Below are 10 crystals of 5 elements. Their mean nearest-neighbour distance, band gap and effective electron mass were calculated with PBEsol. The program was VASP. Whether all of these crystals can be made is not answered by such calculations. Some of them have only been studied on paper.

| crystal | structure | mean nearest-neighbour distance (Å) | band gap (eV) | electron mass (mₑ) |
|---|---|---|---|---|
| Ba2SrTiMoO8 | R3m | 1.95 | 2.8 | 3.08 |
| YScTaNbO8 | P2 | 1.96 | 3.7 | 2.13 |
| Ba4Zr2HfTiO12 | I4mm | 2.20 | 2.7 | 0.62 |
| BaTiSnPbO6 | I-4 | 2.13 | 2.9 | 0.48 |
| CsRbInAgF6 | F-43m | 2.34 | 1.7 | 0.43 |
| SrCaHfSnO6 | F-43m | 2.20 | 3.8 | 0.35 |
| KCaZrBiO6 | F-43m | 2.23 | 1.6 | 0.34 |
| BaAlGaBr2O3 | P-62c | 2.18 | 2.7 | 0.33 |
| RbKInAgCl6 | F-43m | 2.75 | 0.8 | 0.26 |
| MgZnCdTeSe2 | Cmc2_1 | 2.55 | 1.1 | 0.11 |

- The largest band gap in the table belongs to SrCaHfSnO6, at 3.8 eV. The smallest belongs to RbKInAgCl6, at 0.8 eV.
- As a rule, a larger band gap goes with a smaller mean nearest-neighbour distance in this table.
- Not every pair follows the trend. For SrCaHfSnO6, the band gap is 3.8 eV and the mean nearest-neighbour distance is 2.20 Å. For Ba2SrTiMoO8, they are 2.8 eV and 1.95 Å. So SrCaHfSnO6 has the larger band gap but the larger mean nearest-neighbour distance.
- The mean band gap is 2.9 eV for the 7 crystals that contain oxygen. It is 1.2 eV for the others.